The table below lists the minimum direct gaps of 8 crystals that contain indium, as calculated with LDA in SIESTA. Before these calculations, the structures were relaxed with a different method, r2SCAN. Unlike the other columns, the mean atomic mass is not calculated but obtained from the formula of each crystal.

```
crystal,structure,minimum direct gap (eV),mean atomic mass (u)
Sc2AlInO6,R3,3.9,32.77
Al3In2N5,Immm,2.1,38.06
Sc2InN3,I4/mmm,0.4,41.13
InTlSe2,I4/mcm,0.6,119.29
Na3In2CoO6,C2/m,1.0,37.79
Al3InP4,P-4m2,1.5,39.96
Al2In6AsP7,P3m1,0.9,64.66
Al5In3As8,P3m1,0.6,67.42
```

A higher mean atomic mass is generally accompanied by a smaller minimum direct gap in this table. Consider, as a counterexample, InTlSe2 and Sc2InN3. The mean atomic mass is 119.29 u for InTlSe2 and 41.13 u for Sc2InN3, whereas the minimum direct gap is 0.6 eV and 0.4 eV, so the minimum direct gap of InTlSe2 is larger despite its higher mean atomic mass.